Comparing electron affinity, band gap and ionisation energy across films with (010) faces

The electron affinity, band gap and ionisation energy shown below were not measured but calculated, with rev-vdW-DF2 in CP2K, for 11 films with (010) faces. The geometry of each crystal was taken from a previous relaxation, which used r2SCAN as its method.

| crystal | crystal structure | film | electron affinity (eV) | band gap (eV) | ionisation energy (eV) |
|---|---|---|---|---|---|
| Sr3As4(010) | Fdd2 | 8.9 Å | 2.77 | 0.653 | 3.43 |
| ScAl5N6(010) | C2/m | 13.2 Å | 3.84 | 0.989 | 4.83 |
| RuPSe(010) | P2_1/c | 5.9 Å | 4.86 | 0.224 | 5.08 |
| BaTiAg2S4(010) | I222 | 3.5 Å | 4.28 | 1.592 | 5.88 |
| LiInSe2(010) | Pna2_1 | 12.6 Å | 4.38 | 1.784 | 6.16 |
| MgSiN2(010) | Pna2_1 | 9.7 Å | 2.86 | 2.880 | 5.74 |
| TaTlS3(010) | Pnma | 6.9 Å | 4.13 | 2.033 | 6.17 |
| GaAlN2(010) | Cm | 4.7 Å | 4.01 | 1.572 | 5.58 |
| AlGa3PN3(010) | Cm | 5.0 Å | 4.26 | 1.292 | 5.55 |
| Sc3In2N5(010) | Immm | 4.5 Å | 2.80 | 1.414 | 4.21 |
| Y2Si2O7(010) | P2_1/c | 10.8 Å | 2.59 | 4.017 | 6.61 |

The band gap and the ionisation energy generally go up together here: where the band gap is larger, the ionisation energy is usually higher too. We should not expect the rule to hold for every pair. For MgSiN2(010) and LiInSe2(010), the band gap values are 2.880 eV and 1.784 eV, so MgSiN2(010) has the larger one, but the ionisation energy values are 5.74 eV and 6.16 eV, and the ionisation energy of MgSiN2(010) is lower.

The tendency also fails for Sc3In2N5(010) compared with RuPSe(010). Here Sc3In2N5(010) is the crystal with the larger band gap (1.414 eV versus 0.224 eV), and still its ionisation energy is lower, since it comes to 4.21 eV, whereas RuPSe(010) has 5.08 eV. If we sort the table by band gap, Y2Si2O7(010) comes out on top with 4.017 eV, and RuPSe(010) sits at the bottom with 0.224 eV.